This table gives surface energy and density of states near the Fermi level for 12 films with (001) faces, all values calculated with PBEsol in FLEUR MaX-R8.1.

```
crystal     crystal structure    film  surface energy (J/m²)  DOS within 0.2 eV of the Fermi level (states/eV per atom)
In(001)                I4/mmm   9.0 Å                  0.493                                                        0.5
Al5Co(001)               P2/m   6.5 Å                  1.090                                                        0.6
Ag(001)                   fcc   8.1 Å                  1.111                                                        0.3
Al(001)                   fcc  10.0 Å                  1.127                                                        0.5
TiC(001)            rock salt   6.4 Å                  1.951                                                        0.2
HfC(001)            rock salt  11.6 Å                  1.964                                                        0.1
HfSi(001)                Pnma  10.4 Å                  2.601                                                        0.6
Ni(001)                   fcc   5.2 Å                  2.666                                                        1.6
WSi2(001)              I4/mmm   7.8 Å                  2.750                                                        0.6
Fe2Si(001)             I4/mmm  17.6 Å                  3.189                                                        0.9
TiW2(001)                Fmmm  20.0 Å                  3.250                                                        1.0
Mo(001)                   bcc   9.4 Å                  3.544                                                        1.0
```

Of the crystals listed, Mo(001) has the highest surface energy (3.544 J/m²) and In(001) the lowest surface energy (0.493 J/m²). In most cases the surface energy is higher where the density of states near the Fermi level is higher. The tendency does not hold for Al5Co(001) and HfC(001): the density of states near the Fermi level of Al5Co(001) is higher (0.6 states/eV per atom against 0.1 states/eV per atom), while its surface energy is lower (1.090 J/m² against 1.964 J/m²). The 3 crystals that contain silicon have a mean surface energy of 2.847 J/m², the others one of 1.911 J/m².